For 9 crystals of four elements, the minimum direct gaps were computed with PBE in Quantum ESPRESSO 7.5. The table shows them. The geometries come from a prior relaxation with r2SCAN. The mean atomic mass column comes from the formula, not from the calculations.

```
crystal     structure  mean atomic mass (u)  minimum direct gap (eV)
BaTiFe2O6          R3                 39.29                      0.9
LiTi2BiO6          R3                 40.76                      2.9
NaLaZr2O6       Fm-3m                 44.03                      2.7
HfTi2Pb3O9       Cmmm                 69.32                      2.2
Cs2KSbI6        Fm-3m                118.81                      2.4
ZrGe2S2O4          P1                 40.51                      2.6
Tl6SiGeF14       Cmmm                 72.41                      3.6
Pb4TeSeS2        C2/m                137.44                      0.5
Ba2NbBiO6        Amm2                 67.25                      0.9
```

In this table the mean atomic mass and the minimum direct gap show no clear relation. The minimum direct gap ranges from 0.5 eV for Pb4TeSeS2 to 3.6 eV for Tl6SiGeF14.